What follows are the calculated mean nearest-neighbour distance and surface energy of 14 films with (110) faces. The method was PET-OMat-S, and the program was UPET.

| crystal | crystal structure | film | mean nearest-neighbour distance (Å) | surface energy (J/m²) |
|---|---|---|---|---|
| KCl(110) | CsCl type | 10.8 Å | 3.280 | 0.18 |
| Na2Te(110) | antifluorite | 15.5 Å | 3.121 | 0.26 |
| TaTe4(110) | P4/mcc | 13.8 Å | 2.865 | 0.14 |
| HfPdBi(110) | I4mm | 7.2 Å | 2.805 | 0.90 |
| NaCl(110) | rock salt | 14.1 Å | 2.784 | 0.32 |
| Al7Co(110) | P2/m | 7.2 Å | 2.603 | 0.81 |
| In2AsP(110) | I-42d | 6.4 Å | 2.590 | 0.54 |
| FeRh(110) | CsCl type | 12.8 Å | 2.570 | 1.92 |
| Al2Fe(110) | I4/mmm | 6.3 Å | 2.493 | 1.72 |
| MnGaCo2(110) | Heusler | 8.0 Å | 2.436 | 2.15 |
| CoNiCu(110) | I4mm | 8.8 Å | 2.435 | 2.21 |
| MnFe2Ni(110) | Pmmm | 4.1 Å | 2.408 | 2.30 |
| CoSi2(110) | P4/mmm | 3.8 Å | 2.314 | 1.35 |
| CoN(110) | zinc blende | 9.0 Å | 1.793 | 1.05 |

In most cases, the crystals with the larger mean nearest-neighbour distance show the lower surface energy. MnGaCo2(110) and CoN(110) go against this tendency. MnGaCo2(110) has the larger mean nearest-neighbour distance, 2.436 Å against 1.793 Å. Yet its surface energy is higher, 2.15 J/m² against 1.05 J/m².